We used VASP 6.6.1 with PBEsol to calculate the volume per atom and density of states near the Fermi level of 14 crystals of space group P3m1 that contain arsenic. The table shows what came out. Only the mean atomic mass is not a calculated result here. It follows from the formula alone. One limitation is that calculations like this say nothing about whether each crystal can be made. Some are so far only on paper.

| crystal | mean atomic mass (u) | volume per atom (Å³) | DOS within 0.2 eV of the Fermi level (states/eV per atom) |
|---|---|---|---|
| Ga3InSb3As | 95.52 | 28.54 | 0.067 |
| LuZnCuAs2 | 90.75 | 18.45 | 0.077 |
| Ga2InSb2As | 95.45 | 28.57 | 0.084 |
| GaBAsP | 46.61 | 16.65 | 0.115 |
| AlGa3As2N2 | 51.75 | 16.34 | 0.126 |
| In3As2N | 84.72 | 23.63 | 0.132 |
| GaInAsP3 | 58.73 | 22.39 | 0.139 |
| Ga2SbAsN2 | 60.69 | 17.11 | 0.152 |
| B4AsN3 | 20.02 | 7.45 | 0.195 |
| Ga4SbAsN2 | 62.95 | 16.86 | 0.219 |
| Mn3Cu3Sb2As | 74.88 | 17.10 | 0.510 |
| AlWAsC | 74.44 | 15.86 | 0.534 |
| MnWAsP | 86.17 | 14.07 | 0.572 |
| CoCuSbAs | 79.79 | 16.00 | 0.656 |

Most of the time, the crystals whose volume per atom is larger are the ones whose density of states near the Fermi level is lower. GaInAsP3 and GaBAsP depart from this pattern. The volume per atom is larger for GaInAsP3 (22.39 Å³) than for GaBAsP (16.65 Å³), yet the density of states near the Fermi level of GaInAsP3, at 0.139 states/eV per atom, is higher than the 0.115 states/eV per atom found for GaBAsP. The largest volume per atom we found belongs to Ga2InSb2As, at 28.57 Å³. The smallest belongs to B4AsN3, at 7.45 Å³.